Computed minimum optical phonon frequency, maximum zone-centre phonon frequency without LO shift and mean nearest-neighbour distance of crystals that contain indium

UPET calculations at the PET-OMAD-S level provide the minimum optical phonon frequency, maximum zone-centre phonon frequency without LO shift and mean nearest-neighbour distance listed here for 12 crystals that contain indium.

```
crystal,min. optical phonon at Γ (cm⁻¹),"max. phonon at Γ, no LO shift (cm⁻¹)",mean nearest-neighbour distance (Å)
In3SbAs2 (I-4m2),41,202,2.6793
AlIn5Sb6 (P3m1),24,306,2.7793
GaIn2AsP2 (Imm2),57,328,2.4369
Y3Sc2InP6 (P3m1),55,336,2.7137
ScInS2 (P6_3/mmc),39,352,2.6936
GaIn3AsN3 (Amm2),63,525,2.1247
In6PN5 (P31m),73,560,2.1880
Sc7InN8 (C2/m),143,624,2.2090
Sc8AlInN10 (R-3m),60,659,2.2143
Al2GaInN4 (P3m1),83,793,1.9308
InBN2 (P-6m2),-689,826,1.9538
Sc4InBN6 (Cm),-386,1145,1.9592
```

In most cases, the crystals whose maximum zone-centre phonon frequency without LO shift is higher have a smaller mean nearest-neighbour distance. Against the tendency, Sc8AlInN10 has a higher maximum zone-centre phonon frequency without LO shift than GaIn3AsN3 (659 cm⁻¹ against 525 cm⁻¹) and still a mean nearest-neighbour distance that is larger, 2.2143 Å against 2.1247 Å. Another such case involves Y3Sc2InP6 and In3SbAs2. Although the maximum zone-centre phonon frequency without LO shift of Y3Sc2InP6 (336 cm⁻¹) is higher than that of In3SbAs2 (202 cm⁻¹), the mean nearest-neighbour distance of Y3Sc2InP6 is larger, at 2.7137 Å compared with 2.6793 Å. Mean nearest-neighbour distance ranges from 1.9308 Å for Al2GaInN4 to 2.7793 Å for AlIn5Sb6.

For the phonon frequencies tabulated here, a negative sign marks an imaginary mode, and an imaginary mode shows that the structure is not stable in its present form. Whether every crystal listed here can actually be made is not settled by these calculations. Some are known only on paper.